### Results for aluminium vacancies in crystals that contain nitrogen: maximum gap near the Fermi level, maximum shift of a host atom and defect formation energy

Runs with PBEsol in the unnamed code give the maximum gap near the Fermi level, maximum shift of a host atom and defect formation energy of 7 aluminium vacancies in crystals that contain nitrogen shown below.

| crystal | crystal structure | defect | max. gap near the Fermi level (eV) | max. shift of a host atom (Å) | defect formation energy (eV) |
|---|---|---|---|---|---|
| AlN | wurtzite | Al vacancy, cell of 47 atoms | 3.24 | 0.20 | 9.62 |
| Al4GaInN6 | Cm | Al vacancy (site 1 of 4), cell of 23 atoms | 1.26 | 0.21 | 9.53 |
| ScAl3Ga2N6 | Cm | Al vacancy (site 1 of 3), cell of 35 atoms | 2.28 | 0.23 | 9.53 |
| AlGa2N3 | Imm2 | Al vacancy, cell of 29 atoms | 1.62 | 0.24 | 9.37 |
| ScAl2GaN4 | Pm | Al vacancy (site 2 of 2), cell of 31 atoms | 2.49 | 0.35 | 9.15 |
| Al4GaIn7N12 | P3m1 | Al vacancy (site 1 of 2), cell of 23 atoms | 0.25 | 0.37 | 8.22 |
| ScAlN2 | C2/m | Al vacancy (site 2 of 2), cell of 23 atoms | 0.96 | 0.18 | 7.73 |

The largest maximum shift of a host atom belongs to the Al vacancy in Al4GaIn7N12 (0.37 Å), the smallest to the Al vacancy in ScAlN2 (0.18 Å). No clear trend links maximum shift of a host atom to defect formation energy in this table.